# Calculated effective hole mass and density of crystals that contain selenium

Here you find 11 crystals that contain selenium with their effective hole mass and density, each calculated with r2SCAN+D4 in VASP.

```json
[
  {"crystal": "Sb2TeSe2 (R-3m)", "hole mass (mₑ)": 0.3, "density (g/cm³)": 6.056},
  {"crystal": "Al4TeSeS2 (P3m1)", "hole mass (mₑ)": 0.3, "density (g/cm³)": 3.159},
  {"crystal": "GaSe (R3m)", "hole mass (mₑ)": 0.3, "density (g/cm³)": 4.984},
  {"crystal": "Si4Se7S (P3m1)", "hole mass (mₑ)": 0.4, "density (g/cm³)": 4.525},
  {"crystal": "Ga2SeS (R3m)", "hole mass (mₑ)": 0.4, "density (g/cm³)": 4.507},
  {"crystal": "Ga2SeS (P6_3mc)", "hole mass (mₑ)": 0.4, "density (g/cm³)": 4.497},
  {"crystal": "AlSe (C2/m)", "hole mass (mₑ)": 0.5, "density (g/cm³)": 3.310},
  {"crystal": "Si2SeS3 (P-3m1)", "hole mass (mₑ)": 0.5, "density (g/cm³)": 3.336},
  {"crystal": "InSbSe3 (R3m)", "hole mass (mₑ)": 0.5, "density (g/cm³)": 5.934},
  {"crystal": "Mg4CdSe2S3 (R3m)", "hole mass (mₑ)": 0.7, "density (g/cm³)": 3.168},
  {"crystal": "Bi4SeS3Cl4 (Pm)", "hole mass (mₑ)": 0.9, "density (g/cm³)": 5.977}
]
```

Sb2TeSe2 has the highest density in the table, 6.056 g/cm³, and Al4TeSeS2 has the lowest, 3.159 g/cm³. The density goes up and down with no clear dependence on the effective hole mass.